For 8 crystals that contain cobalt, the maximum atomic spin moment, volume per atom and formation energy were calculated with PBE using VASP, and the results are given in the table.

| crystal | structure | max. spin moment of an atom (μB) | volume per atom (Å³) | formation energy (eV/atom) |
|---|---|---|---|---|
| Ta3Co2WMo3 | R3 | 1.37 | 15.7 | 0.09 |
| Co2Cu2Si | Ccc2 | 1.11 | 12.1 | 0.04 |
| FeCoNiPd | Pmmm | 2.90 | 12.3 | -0.03 |
| MnGaCo2C | P4/mmm | 1.53 | 10.7 | -0.10 |
| VZnCoGe2 | Pmma | 0.00 | 14.6 | -0.10 |
| CoPdSn2Sb4 | C2/m | 0.00 | 25.4 | -0.17 |
| Co4GeP8 | I4_1/a | 0.00 | 14.6 | -0.20 |
| LuYCo8B8 | P-4m2 | 0.00 | 9.6 | -0.52 |

Crystals with a higher formation energy tend to have a larger maximum atomic spin moment as well. Counter to the trend, Ta3Co2WMo3 shows a maximum atomic spin moment of 1.37 μB, which is smaller than the 2.90 μB found for FeCoNiPd, even though Ta3Co2WMo3 has the higher formation energy (0.09 eV/atom against -0.03 eV/atom).